Calculated minimum direct gap and ionisation energy for films with (11-20) faces

The table below lists the minimum direct gap and ionisation energy of 8 films with (11-20) faces, all calculated with r2SCAN in VASP 6.6.1. The crystal structures were relaxed beforehand with LDA.

| crystal | crystal structure | film | minimum direct gap (eV) | ionisation energy (eV) |
|---|---|---|---|---|
| AlGa4As3P2(11-20) | R3m | 5.9 Å | 0.7 | 5.4 |
| AlGa2Sb3(11-20) | P3m1 | 8.6 Å | 1.3 | 4.8 |
| B3SbAsP(11-20) | P3m1 | 6.8 Å | 0.8 | 5.3 |
| SrAgAs(11-20) | P6_3/mmc | 8.9 Å | 0.6 | 3.7 |
| Al2AsP(11-20) | P3m1 | 5.9 Å | 1.7 | 5.8 |
| LiNbO3(11-20) | R3c | 10.1 Å | 3.5 | 7.3 |
| MgZn3CdS5(11-20) | R3m | 5.8 Å | 3.1 | 6.3 |
| MgZnO2(11-20) | R3m | 6.4 Å | 2.4 | 5.6 |

The minimum direct gap ranges from 0.6 eV for SrAgAs(11-20) up to 3.5 eV for LiNbO3(11-20). Broadly speaking, crystals whose ionisation energy is higher mostly have a larger minimum direct gap too. This does not hold for AlGa4As3P2(11-20) and AlGa2Sb3(11-20). The ionisation energy of AlGa4As3P2(11-20) is higher (5.4 eV against 4.8 eV), but its minimum direct gap of 0.7 eV is smaller than the 1.3 eV of AlGa2Sb3(11-20). The mean minimum direct gap is 0.9 eV for the 4 crystals that contain arsenic and 2.6 eV for all the others.